This table holds density of states near the Fermi level and lattice parameter a for 6 crystals of the NiAs type. The values come from mBEEF calculations in VASP. Mean atomic masses are taken from the formula and were not calculated.

```
crystal,mean atomic mass (u),DOS within 0.2 eV of the Fermi level (states/eV per atom),a (Å)
VS,42,0.75,3.164
TiS,40,0.59,3.254
TaS,107,0.57,3.216
CoS,45,0.47,3.290
PdGe,90,0.42,3.672
NbN,53,0.19,2.956
```

The density of states near the Fermi level does not follow the lattice parameter a in any clear way here. The lattice parameter a is largest for PdGe (3.672 Å) and smallest for NbN (2.956 Å).